### Computed volume per atom and density, crystals of space group Pmm2

The table below gives calculated volume per atom and density for 8 crystals of space group Pmm2, obtained with SevenNet-0 as implemented in SevenNet 0.13.0.

```
crystal      volume per atom (Å³)  density (g/cm³)
SiGe                       21.836             3.83
Zn4TeSe2S                  24.106             4.99
Zn8Te3Se3S2                21.988             5.70
In4PN3                     18.347             6.02
NaLiTa2O6                  12.689             6.38
NbPb2BiO6                  17.683             7.63
ZrHf2SiO8                  10.785             7.75
MnNi2Pt                    12.571            12.13
```

The values of density span from 3.83 g/cm³ (SiGe) up to 12.13 g/cm³ (MnNi2Pt). On the whole, volume per atom and density move in opposite directions: where the volume per atom is larger, the density tends to be lower. One counter-example is Zn4TeSe2S, whose volume per atom of 24.106 Å³ is larger than the 21.836 Å³ of SiGe. Even so, its density is higher, at 4.99 g/cm³ compared with 3.83 g/cm³. With a mean atomic mass of 72 u against 50 u, Zn4TeSe2S is the denser crystal, even though its volume per atom is larger than that of SiGe. For NaLiTa2O6 and MnNi2Pt, the volume per atom is much the same, 12.689 Å³ as against 12.571 Å³. The density is not: 6.38 g/cm³ for NaLiTa2O6 and 12.13 g/cm³ for MnNi2Pt.